We collect here the electron affinity, ionisation energy and minimum direct gap of 6 films with (110) faces. WC calculations in GPAW provide every value. All calculations start from structures that HSE06 had already relaxed.

```
crystal       crystal structure   film  electron affinity (eV)  ionisation energy (eV)  minimum direct gap (eV)
SrGeF6(110)               Fm-3m  8.9 Å                   3.062                   7.409                      4.3
AlInP2(110)               I-42d  4.0 Å                   3.605                   5.697                      2.2
ZnBeTe2(110)              I-42d  4.1 Å                   2.866                   5.618                      2.8
SiN2(110)                  Pa-3  6.3 Å                   4.886                   5.500                      0.8
GaAlAs2(110)              I-42d  6.0 Å                   4.922                   5.246                      0.5
Ga2GeTe(110)              I-42d  4.2 Å                   3.796                   4.984                      1.3
```

The minimum direct gap ranges from 0.5 eV for GaAlAs2(110) to 4.3 eV for SrGeF6(110). As a rule, the crystals with the larger electron affinity show the smaller minimum direct gap. One exception involves SrGeF6(110) and ZnBeTe2(110). Although SrGeF6(110) has the larger electron affinity, with 3.062 eV against 2.866 eV, its minimum direct gap of 4.3 eV is larger than that of ZnBeTe2(110), 2.8 eV.